Table 1 lists the ionisation energy, mean nearest-neighbour distance, surface energy and band gap of 9 films with (010) faces that contain nitrogen, calculated at the PBE level with VASP.

| crystal | crystal structure | film | ionisation energy (eV) | mean nearest-neighbour distance (Å) | surface energy (J/m²) | band gap (eV) |
|---|---|---|---|---|---|---|
| Ga3AlN4(010) | Cm | 8.0 Å | 5.7 | 1.89 | 1.781 | 1.809 |
| YSc4N5(010) | Immm | 4.6 Å | 3.2 | 2.16 | 1.048 | 0.515 |
| In3AsPN(010) | Cm | 4.0 Å | 5.3 | 2.26 | 0.417 | 1.528 |
| Ti2N2O(010) | Cmc2_1 | 12.1 Å | 4.6 | 1.83 | 1.313 | 1.888 |
| ZrWN2O2(010) | Pc | 15.3 Å | 6.6 | 1.94 | 0.318 | 1.706 |
| Ga2InN3(010) | Cm | 5.0 Å | 5.1 | 1.94 | 1.500 | 0.630 |
| Sc3InN4(010) | C2/m | 8.1 Å | 3.8 | 2.16 | 2.341 | 0.413 |
| Y2Sc3N5(010) | Immm | 7.0 Å | 3.3 | 2.27 | 1.051 | 0.231 |
| Sc2AlInN4(010) | C2/m | 7.9 Å | 4.0 | 2.06 | 2.059 | 0.633 |

- Across the table, mean nearest-neighbour distance and band gap broadly move in opposite directions.
- Exceptions do occur. In3AsPN(010) has a larger mean nearest-neighbour distance than Ga2InN3(010) (2.26 Å against 1.94 Å), yet its band gap is larger (1.528 eV against 0.630 eV).
- The mean nearest-neighbour distance hardly distinguishes In3AsPN(010) (2.26 Å) from Y2Sc3N5(010) (2.27 Å), but the band gap does, at 1.528 eV and 0.231 eV.
- At 1.888 eV, the band gap of Ti2N2O(010) is the largest in the table. That of Y2Sc3N5(010), 0.231 eV, is the smallest.
- Separating the 4 crystals that contain scandium from the rest gives mean band gaps of 0.448 eV and 1.512 eV, respectively.